Table of density and elastic constant C44 for crystals of three elements

For 8 crystals of three elements we calculated the density and elastic constant C44 with GFN1-xTB in tblite, and the results are gathered in the table below. While the other values are calculated, the mean atomic mass is read off from the composition given by the formula.

\begin{tabular}{lrrr}
\hline
crystal & mean atomic mass (u) & density (g/cm³) & C44 (GPa) \\
\hline
B6PN5 (R3) & 13.8 & 3.3 & 230.75 \\
Ti3SiC4 (P-43m) & 27.5 & 3.9 & 48.67 \\
Al5AsP4 (R3m) & 33.4 & 2.6 & 31.32 \\
Al4AsP3 (I-42m) & 34.5 & 2.7 & 47.69 \\
Ga3InO6 (R3) & 42.0 & 6.3 & 9.03 \\
Ga2In3P5 (I-4m2) & 63.9 & 4.3 & 39.64 \\
AlGa5As6 (P3m1) & 68.8 & 4.8 & 26.01 \\
Cu2ICl (R-3m) & 72.4 & 5.9 & 25.02 \\
\hline
\end{tabular}

On the whole, the elastic constant C44 runs against the mean atomic mass: where the mean atomic mass is higher, the elastic constant C44 tends to be lower. One exception to this is AlGa5As6, which has a higher mean atomic mass than Ga3InO6 (68.8 u against 42.0 u), yet its elastic constant C44 of 26.01 GPa is higher than the 9.03 GPa of Ga3InO6.

Splitting the table helps here: the 4 crystals that contain phosphorus reach a mean elastic constant C44 of 87.35 GPa, and the remaining ones 27.18 GPa. Of all the crystals in the table, B6PN5 has the highest elastic constant C44 at 230.75 GPa, while Ga3InO6 has the lowest at 9.03 GPa.